Table of gap between filled and empty levels and maximum atomic spin moment for point defects in crystals that contain oxygen

This table summarises the gap between filled and empty levels and maximum atomic spin moment of 8 point defects in crystals that contain oxygen. Each value comes from an r2SCAN calculation run in VASP.

| crystal | crystal structure | defect | gap between filled and empty levels (eV) | max. spin moment of an atom (μB) |
|---|---|---|---|---|
| Rb3NbO8 | I-42m | Rb interstitial, cell of 25 atoms | 1.890 | 0.49 |
| Ba3SrMo4O16 | P1 | Mo vacancy (site 3 of 4), cell of 23 atoms | 1.344 | 0.75 |
| SrSnO3 | Imma | 4.17% P | 0.809 | 0.35 |
| TiSiO4 | C2/m | Ti vacancy, cell of 35 atoms | 0.755 | 0.86 |
| Li3NbO4 | I-43m | P-doped, cell of 32 atoms | 0.641 | 0.32 |
| LiCrSi2O6 | C2/c | Si vacancy, cell of 39 atoms | 0.254 | 2.76 |
| MgO2 | Pa-3 | Y-doped, cell of 48 atoms | 0.000 | 0.08 |
| KTaO3 | cubic perovskite | 16.7% N | 0.000 | 0.58 |

The Si vacancy in LiCrSi2O6 tops the table for maximum atomic spin moment with 2.76 μB, while Y-doped MgO2 comes last with 0.08 μB. There is no obvious connection between the maximum atomic spin moment and the gap between filled and empty levels of these crystals.